We calculated the maximum gap near the Fermi level and maximum atomic spin moment of 8 point defects in crystals that contain niobium with r2SCAN, using VASP, and collect the results in the table below. The geometries underlying these results were relaxed with PBEsol in a preceding step.

| crystal | crystal structure | defect | max. gap near the Fermi level (eV) | max. spin moment of an atom (μB) |
|---|---|---|---|---|
| Y2TaNbO8 | C2 | Ca-doped, cell of 24 atoms | 4.0 | 0.10 |
| LiNbO3 | R3c | Li vacancy, cell of 39 atoms | 3.6 | 0.11 |
| Li2NbSbO6 | R-3 | Li vacancy, cell of 39 atoms | 3.2 | 0.11 |
| LuNbSi2O8 | I-4m2 | B-doped, cell of 36 atoms | 2.8 | 0.19 |
| LiNbO2 | P6_3/mmc | Mo-doped, cell of 32 atoms | 1.4 | 0.45 |
| YNbO4 | P2/c | W-doped, cell of 24 atoms | 3.1 | 0.71 |
| Li2TaNbO6 | R3 | Nb vacancy, cell of 39 atoms | 1.8 | 0.88 |
| LaYNb2O8 | C2 | Re-doped, cell of 24 atoms | 1.9 | 1.50 |

In general, the maximum gap near the Fermi level decreases as the maximum atomic spin moment increases, so that a larger maximum atomic spin moment mostly goes with a smaller maximum gap near the Fermi level. This trend is not without exceptions. Re-doped LaYNb2O8 has a larger maximum atomic spin moment than Mo-doped LiNbO2 (1.50 μB against 0.45 μB), yet its maximum gap near the Fermi level is larger (1.9 eV against 1.4 eV).